This section turns to 11 crystals of space group Pm that contain nitrogen, whose minimum direct gaps were computed with r2SCAN as implemented in GPAW and are listed in the table that follows. The crystal structures used in these calculations had previously been relaxed with PBEsol. It should be kept in mind that the mean atomic mass is determined by the formula and is not an outcome of the calculations.

| crystal | minimum direct gap (eV) | mean atomic mass (u) |
|---|---|---|
| Ga5In3N8 | 1.2 | 50.3 |
| GaIn2BN4 | 1.1 | 45.8 |
| Y2GaBN4 | 2.3 | 39.3 |
| YAlGa2N4 | 2.3 | 38.9 |
| Al2GaSbN4 | 1.5 | 37.7 |
| Al2GaInN4 | 2.2 | 36.8 |
| Ga3AlN4 | 3.0 | 36.5 |
| Sc2GaBN4 | 2.3 | 28.3 |
| GaAl3N4 | 4.2 | 25.8 |
| Al5GaN6 | 3.9 | 24.1 |
| Al2GaBN4 | 4.3 | 23.8 |

Broadly speaking, the minimum direct gap falls as the mean atomic mass rises in this set, so that crystals with a higher mean atomic mass mostly show a smaller minimum direct gap. Y2GaBN4 runs against this tendency: its mean atomic mass of 39.3 u is higher than that of Al2GaSbN4 (37.7 u), yet its minimum direct gap, 2.3 eV, is larger than the 1.5 eV found for Al2GaSbN4. Another case runs against the trend. Although the mean atomic mass of YAlGa2N4 is higher than that of Al2GaInN4 (38.9 u versus 36.8 u), the minimum direct gap of YAlGa2N4 is larger, at 2.3 eV compared with 2.2 eV.